Table of lattice parameter a and maximum zone-centre phonon frequency without LO shift for crystals of space group P6_3/mmc that contain selenium

The table below holds the lattice parameter a and maximum zone-centre phonon frequency without LO shift for 11 crystals of space group P6_3/mmc that contain selenium. All values are computed with PBEsol in VASP.

```
crystal  a (Å)  max. phonon at Γ, no LO shift (cm⁻¹)
PbSe      5.12                                 125.2
CaSe      4.97                                 206.8
KLiSe2    4.88                                 242.6
ScInSe3   4.31                                 310.8
GaInSe3   4.19                                 259.0
LaSeF     4.18                                 307.3
GaCuSe2   3.79                                 328.3
AlCuSe2   3.73                                 388.1
AlAgSe2   3.72                                 387.6
NaNbSe2   3.52                                 314.8
LiTaSe2   3.46                                 400.5
```

- I see a tendency for crystals with a higher maximum zone-centre phonon frequency without LO shift to have a smaller lattice parameter a, with some exceptions.
- AlCuSe2 has a higher maximum zone-centre phonon frequency without LO shift than NaNbSe2 (388.1 cm⁻¹ against 314.8 cm⁻¹), yet its lattice parameter a is larger (3.73 Å against 3.52 Å).
- The maximum zone-centre phonon frequency without LO shift ranges from 125.2 cm⁻¹ for PbSe up to 400.5 cm⁻¹ for LiTaSe2.